**Calculated lattice parameter b, formation energy and volume per atom of crystals of space group Immm that contain selenium**

The 13 crystals of space group Immm that contain selenium in the table were treated with PBE in CP2K, and their lattice parameter b, formation energy and volume per atom are given as calculated.

```
crystal    b (Å)  formation energy (eV/atom)  volume per atom (Å³)
Ge7Se5S2   5.617                       -0.24                  22.1
GaSbSe3    5.740                       -0.18                  24.8
ScSbSe3    5.759                       -0.69                  25.8
InSbSe3    5.864                       -0.21                  26.3
La3SeS2    5.978                       -2.09                  26.6
ZnPb2Se3   6.135                       -0.47                  26.8
SnBi2SeS2  6.019                       -0.21                  26.9
YSbSe3     5.864                       -0.80                  27.7
BiSbSe3    6.061                       -0.07                  28.0
CdPb2Se3   6.168                       -0.54                  28.2
HgPb2Se3   6.182                       -0.38                  28.4
SnBi2Se3   6.147                       -0.25                  28.8
Pb7Se5S2   6.156                       -0.56                  29.1
```

At the top of the lattice parameter b scale stands HgPb2Se3 with 6.182 Å, at the bottom Ge7Se5S2 with 5.617 Å. Crystals with a larger lattice parameter b tend to have a larger volume per atom as well. The trend does not hold for ZnPb2Se3 relative to YSbSe3. The lattice parameter b is larger for ZnPb2Se3 (6.135 Å) than for YSbSe3 (5.864 Å), while the volume per atom is smaller for ZnPb2Se3 (26.8 Å³) than for YSbSe3 (27.7 Å³). Along the series ZnPb2Se3 6.135 Å, CdPb2Se3 6.168 Å, HgPb2Se3 6.182 Å, only one element changes, moving down a group, and the lattice parameter b rises at each step.